This table covers ionisation energy, band gap, mean nearest-neighbour distance and surface energy for 13 films with (100) faces. The numbers come from calculations. They were run in VASP 6.6.1 with PBE.

\begin{tabular}{lrrrrrr}
\hline
crystal & crystal structure & film & ionisation energy (eV) & band gap (eV) & mean nearest-neighbour distance (Å) & surface energy (J/m²) \\
\hline
Ta2Nb3N5(100) & C2 & 5.2 Å & 3.4 & 0.1 & 2.077 & 2.98 \\
Mg3PN(100) & Pnma & 11.8 Å & 3.4 & 1.2 & 2.181 & 1.04 \\
KLaTi2O6(100) & I-42m & 8.3 Å & 5.9 & 2.2 & 2.013 & 0.79 \\
CaCdF4(100) & Pmmn & 7.8 Å & 7.1 & 3.8 & 2.304 & 0.53 \\
LiMnAsO4(100) & I-4 & 12.4 Å & 6.0 & 1.5 & 1.795 & 0.51 \\
Ga5Sb4As(100) & I-4m2 & 8.7 Å & 4.5 & 0.4 & 2.621 & 0.45 \\
In5Sb2As3(100) & Imm2 & 6.8 Å & 4.8 & 0.5 & 2.712 & 0.42 \\
Na2BiSbO4(100) & C2 & 8.8 Å & 5.6 & 1.8 & 2.125 & 0.40 \\
In5Sb3As2(100) & I-4m2 & 4.6 Å & 4.8 & 0.9 & 2.722 & 0.31 \\
MgZnTe2(100) & Pmn2\_1 & 6.7 Å & 5.6 & 2.3 & 2.666 & 0.25 \\
CsClO3(100) & Pmn2\_1 & 9.8 Å & 6.3 & 5.1 & 1.843 & 0.12 \\
Sc2GeTe2Se2(100) & Imm2 & 5.7 Å & 4.8 & 0.7 & 2.635 & 0.10 \\
AgInTe2(100) & P-42\_1m & 14.7 Å & 5.1 & 0.8 & 2.734 & -0.07 \\
\hline
\end{tabular}

Compare the band gap with the ionisation energy. Crystals with a larger band gap mostly have a higher ionisation energy too. This is a tendency, not a rule. Mg3PN(100) and In5Sb2As3(100) break this trend. Mg3PN(100) has the larger band gap of the two, 1.2 eV against 0.5 eV. Yet its ionisation energy is lower: 3.4 eV against 4.8 eV. MgZnTe2(100) and LiMnAsO4(100) likewise go against the tendency. The band gap of MgZnTe2(100) is 2.3 eV, and that of LiMnAsO4(100) is 1.5 eV. The larger band gap belongs to MgZnTe2(100). Even so, MgZnTe2(100) has the lower ionisation energy. Its value is 5.6 eV, compared with 6.0 eV for LiMnAsO4(100).